Crystals that contain sulfur compared by formation energy, band gap and density

This section collects formation energy, band gap and density for 11 crystals that contain sulfur. The values are results of PBE calculations carried out with SIESTA.

```
crystal             formation energy (eV/atom)  band gap (eV)  density (g/cm³)
Mg3HgSeS3 (Pm)                         -1.2007          1.493              3.7
Y2AsTe2S (P-3m1)                       -0.9835          0.000              5.7
BaMgSO (R3m)                           -2.0149          2.509              4.2
MgCdSeS (Pmm2)                         -1.0001          1.623              3.8
Na2Be3S4 (P-6m2)                       -0.9162          2.400              1.8
Zn4Se3S (Cm)                           -0.6856          1.411              4.7
MnCr2S4 (spinel)                       -0.7836          0.447              3.7
CaCuSO (Cmcm)                          -1.4276          0.000              4.0
Sn2PbS3 (P-3m1)                        -0.5967          0.000              5.7
Au2As2TeSe2S3 (Cm)                      0.0778          0.000              5.5
FeCo8S8 (Fm-3m)                        -0.5287          0.000              5.6
```

The band gap and the density tend to move in opposite directions: a larger band gap usually comes with a lower density. An exception is found in BaMgSO and MnCr2S4. The band gap is 2.509 eV for BaMgSO and 0.447 eV for MnCr2S4, so BaMgSO has the larger band gap, while its density, 4.2 g/cm³, is higher than that of MnCr2S4, 3.7 g/cm³. Crystals that contain magnesium, of which there are 3, show a mean band gap of 1.875 eV, while the other crystals average 0.532 eV. Band gaps calculated with PBE are usually smaller than measured ones. With PBE, calculated volumes are usually a little larger than measured volumes, which makes the densities slightly too low.